For 9 crystals of space group I4_1/amd that contain oxygen I ran PBE calculations in Quantum ESPRESSO 7.5. The table shows the resulting effective electron mass and maximum zone-centre phonon frequency without LO shift. The average atomic mass is fixed by the formula, so it doesn't depend on the calculations.

| crystal | electron mass (mₑ) | max. phonon at Γ, no LO shift (cm⁻¹) | mean atomic mass (u) |
|---|---|---|---|
| TiCO4 | 5.24 | 977.54 | 21 |
| CaCrO4 | 1.40 | 911.29 | 26 |
| TiO2 | 0.61 | 600.18 | 27 |
| ZrSiO4 | 3.28 | 969.60 | 31 |
| SrCu2O2 | 1.34 | 576.67 | 49 |
| BiVO4 | 1.25 | 843.34 | 54 |
| YTaO4 | 0.61 | 903.28 | 56 |
| BaCu2O2 | 0.36 | 576.75 | 59 |
| Cu2PbO2 | 0.37 | 583.64 | 73 |

The maximum zone-centre phonon frequency without LO shift ranges from 576.67 cm⁻¹ for SrCu2O2 up to 977.54 cm⁻¹ for TiCO4. The effective electron mass and the maximum zone-centre phonon frequency without LO shift follow each other fairly well: a larger effective electron mass mostly means a higher maximum zone-centre phonon frequency without LO shift, with some exceptions. It doesn't hold for every pair. For SrCu2O2 I get an effective electron mass of 1.34 mₑ and a maximum zone-centre phonon frequency without LO shift of 576.67 cm⁻¹, for TiO2 an effective electron mass of 0.61 mₑ and a maximum zone-centre phonon frequency without LO shift of 600.18 cm⁻¹, so SrCu2O2 has the larger effective electron mass but its maximum zone-centre phonon frequency without LO shift is lower. The mean maximum zone-centre phonon frequency without LO shift is 579.02 cm⁻¹ among the 3 crystals that contain copper, against 867.54 cm⁻¹ among those that don't.